For 19 crystals that contain fluorine, the formation energy, density and band gap were calculated with PBEsol, using VASP, and the results are collected in the following table. The column of mean atomic mass is obtained from the formula of each crystal rather than from the calculations.

```json
[
  {"crystal": "Na2Li3F5 (I4/mmm)", "mean atomic mass (u)": 16.2, "formation energy (eV/atom)": -2.8209, "density (g/cm³)": 2.7, "band gap (eV)": 6.97},
  {"crystal": "CsScF4 (I-4m2)", "mean atomic mass (u)": 42.3, "formation energy (eV/atom)": -3.4608, "density (g/cm³)": 3.5, "band gap (eV)": 6.60},
  {"crystal": "CaLiF3 (cubic perovskite)", "mean atomic mass (u)": 20.8, "formation energy (eV/atom)": -3.4024, "density (g/cm³)": 3.4, "band gap (eV)": 6.53},
  {"crystal": "Na6AlGaF12 (R-3m)", "mean atomic mass (u)": 23.1, "formation energy (eV/atom)": -2.8953, "density (g/cm³)": 3.0, "band gap (eV)": 5.65},
  {"crystal": "Ca2Cl3F (Pmn2_1)", "mean atomic mass (u)": 34.3, "formation energy (eV/atom)": -2.7723, "density (g/cm³)": 2.7, "band gap (eV)": 4.67},
  {"crystal": "Lu2Cl3F3 (P-6m2)", "mean atomic mass (u)": 64.2, "formation energy (eV/atom)": -2.7774, "density (g/cm³)": 6.8, "band gap (eV)": 4.37},
  {"crystal": "ScNbF8 (Amm2)", "mean atomic mass (u)": 29.0, "formation energy (eV/atom)": -3.3720, "density (g/cm³)": 4.0, "band gap (eV)": 4.20},
  {"crystal": "CdF2 (fluorite)", "mean atomic mass (u)": 50.1, "formation energy (eV/atom)": -2.1738, "density (g/cm³)": 6.4, "band gap (eV)": 2.89},
  {"crystal": "CsKMnF6 (F-43m)", "mean atomic mass (u)": 37.9, "formation energy (eV/atom)": -2.7106, "density (g/cm³)": 3.6, "band gap (eV)": 2.52},
  {"crystal": "Ca3AsF3 (Pm-3m)", "mean atomic mass (u)": 36.0, "formation energy (eV/atom)": -2.5725, "density (g/cm³)": 2.8, "band gap (eV)": 2.19},
  {"crystal": "ZrPbS2F2 (P4mm)", "mean atomic mass (u)": 66.8, "formation energy (eV/atom)": -2.0261, "density (g/cm³)": 6.6, "band gap (eV)": 1.57},
  {"crystal": "TiNF (half-Heusler)", "mean atomic mass (u)": 27.0, "formation energy (eV/atom)": -1.9328, "density (g/cm³)": 4.6, "band gap (eV)": 1.53},
  {"crystal": "Au4PF (P-43m)", "mean atomic mass (u)": 139.6, "formation energy (eV/atom)": 0.0491, "density (g/cm³)": 10.6, "band gap (eV)": 0.40},
  {"crystal": "NdCN2F (Cmcm)", "mean atomic mass (u)": 40.7, "formation energy (eV/atom)": -1.6515, "density (g/cm³)": 5.5, "band gap (eV)": 0.25},
  {"crystal": "HfGaP2F (P-6m2)", "mean atomic mass (u)": 65.8, "formation energy (eV/atom)": -0.9787, "density (g/cm³)": 5.9, "band gap (eV)": 0.00},
  {"crystal": "MnNF (Pmn2_1)", "mean atomic mass (u)": 29.3, "formation energy (eV/atom)": -1.0149, "density (g/cm³)": 4.6, "band gap (eV)": 0.00},
  {"crystal": "Li2CuAgF4 (P-6m2)", "mean atomic mass (u)": 32.7, "formation energy (eV/atom)": -1.8965, "density (g/cm³)": 5.4, "band gap (eV)": 0.00},
  {"crystal": "SbSe2F (P4_2/mmc)", "mean atomic mass (u)": 74.7, "formation energy (eV/atom)": -0.1267, "density (g/cm³)": 3.9, "band gap (eV)": 0.00},
  {"crystal": "Ni2PF (R-3m)", "mean atomic mass (u)": 41.8, "formation energy (eV/atom)": -0.7045, "density (g/cm³)": 6.5, "band gap (eV)": 0.00}
]
```

In general, the band gap decreases as the formation energy increases, although the correspondence is not strict. One departure concerns Au4PF and MnNF. With a formation energy of 0.0491 eV/atom, Au4PF exceeds MnNF (−1.0149 eV/atom), while its band gap, at 0.40 eV, is larger than that of MnNF, at 0.00 eV. With PBEsol, calculated band gaps tend to fall below the measured values.